Outward shift of the neighbours, maximum gap near the Fermi level and defect formation energy for a set of point defects in crystals that contain sulfur

The outward shift of the neighbours, maximum gap near the Fermi level and defect formation energy given here for 13 point defects in crystals that contain sulfur are calculated values, obtained with PBE in the unnamed plane-wave code.

\begin{tabular}{lrrrrr}
\hline
crystal & crystal structure & defect & mean outward shift of neighbours (Å) & max. gap near the Fermi level (eV) & defect formation energy (eV) \\
\hline
Ge4Te3S & Cm & Ge-on-S antisite, cell of 32 atoms & 0.0 & 0.3 & 1.473 \\
NbReMoS6 & – & S vacancy (next to 1 Mo and 2 Re), sheet, cell of 26 atoms & 0.0 & 0.5 & 2.578 \\
Cr2CdS4 & spinel & S vacancy, cell of 27 atoms & -0.3 & 0.6 & 2.676 \\
WS2 & – & W vacancy, sheet, cell of 35 atoms & 0.1 & 0.7 & 6.517 \\
ZrSO & P4/nmm & Zr vacancy, cell of 47 atoms & 0.1 & 0.7 & 9.732 \\
Cu3TeS3Cl & Cm & S vacancy (site 2 of 2), +0.5\% biaxial strain in the (11-20) plane, cell of 31 atoms & 0.4 & 0.7 & 0.953 \\
Cd2SeS & Pm & S vacancy (site 4 of 4), cell of 31 atoms & -0.2 & 1.1 & 2.543 \\
BiSI & Pnma & I vacancy, cell of 23 atoms & -0.1 & 1.3 & 1.837 \\
GeS & – & S-on-Ge antisite, sheet, cell of 32 atoms & 0.2 & 1.5 & 1.152 \\
RbK5S6 & Amm2 & S vacancy (site 1 of 2), cell of 35 atoms & -0.6 & 1.5 & 0.999 \\
LiAuS & Fddd & Li vacancy, cell of 23 atoms & 0.1 & 1.6 & 2.648 \\
Zn4SeS3 & Amm2 & Se vacancy, cell of 47 atoms & -0.2 & 1.6 & 3.128 \\
WSeS & – & S-on-Se antisite, sheet, cell of 36 atoms & 0.0 & 1.7 & -0.471 \\
\hline
\end{tabular}

Among the crystals listed, the S vacancy in Cu3TeS3Cl has the largest outward shift of the neighbours, at 0.4 Å, and the S vacancy in RbK5S6 the smallest, at -0.6 Å. No clear relation between the outward shift of the neighbours and the maximum gap near the Fermi level is apparent in this table.

The energies listed are for neutral defects, the atoms being exchanged with the pure elements.